The following table contains layer spacing, band gap and energy above the bulk for 16 sheets that contain tin. The values were calculated with VASP at the rev-vdW-DF2 level.

```
crystal         form  layer spacing (Å)  band gap (eV)  energy above the bulk (J/m²)
ZnSnTeSe    2 layers             15.250           0.00                           1.2
Si3SnPbC3   2 layers             14.225           0.00                           0.5
Ge2Sn2TeS3  2 layers             10.827           0.26                           0.5
SnPbSe3     2 layers              9.793           0.00                           0.4
BaSnPCl     4 layers              7.915           0.00                           0.4
CdSnS2      2 layers              7.742           0.68                           0.3
HfSnTe2Se2  2 layers              6.542           0.00                           0.3
HfSnTe2S2   2 layers              6.443           0.00                           0.3
SnPbBr4     2 layers              6.403           2.17                           0.2
SnPbTe2     3 layers              6.288           0.34                           0.5
SnSe2       4 layers              6.077           0.50                           0.3
Sn3Se5S     2 layers              6.050           0.68                           0.3
GeSnSeS     3 layers              5.468           0.61                           0.5
SnO         5 layers              4.880           0.41                           0.4
SnSO4       2 layers              4.301           3.85                           0.8
SnF4        2 layers              3.985           3.52                           0.4
```

The largest layer spacing in the table is found for ZnSnTeSe (15.250 Å), the smallest for SnF4 (3.985 Å). Where the band gap is larger, the layer spacing is, as a rule, smaller. This tendency is not followed by SnPbBr4 and SnO. Although SnPbBr4 has the larger band gap (2.17 eV against 0.41 eV), its layer spacing is larger (6.403 Å against 4.880 Å). The tendency is likewise not followed by CdSnS2 and SnPbTe2. The larger band gap is found for CdSnS2 (0.68 eV, compared with 0.34 eV for SnPbTe2), while the layer spacing of CdSnS2, 7.742 Å, is larger than that of SnPbTe2, 6.288 Å.